# Computed band gaps of crystals of space group R-3m that contain chlorine

We consider 10 crystals of space group R-3m that contain chlorine. Their band gaps were computed in FLEUR at the PBEsol level and are listed below. Each structure had first been relaxed with a different method, PBE. Unlike the other columns, the mean atomic mass requires no calculation. The formula determines it.

| crystal | mean atomic mass (u) | band gap (eV) |
|---|---|---|
| Li4BrCl3 | 26.8 | 4.86 |
| Li2ICl | 44.1 | 3.24 |
| Na2ICl | 52.1 | 3.01 |
| KLaCl4 | 53.3 | 3.96 |
| CsNaCl2 | 56.7 | 4.45 |
| K2ICl | 60.1 | 3.61 |
| GePbCl4 | 70.3 | 2.88 |
| Cu2ICl | 72.4 | 0.00 |
| Cd2AsCl | 83.8 | 0.00 |
| Cd2BiCl | 117.3 | 0.00 |

Going down the group in the series Li2ICl 3.24 eV, Na2ICl 3.01 eV, K2ICl 3.61 eV, the band gap changes direction along the way. An inverse trend is visible. Crystals with a higher mean atomic mass mostly show a smaller band gap. Compare CsNaCl2 and Li2ICl. The mean atomic mass of CsNaCl2 is higher, at 56.7 u against 44.1 u. Yet its band gap is larger: 4.45 eV against 3.24 eV. It is usual for PBEsol to give band gaps smaller than the measured ones.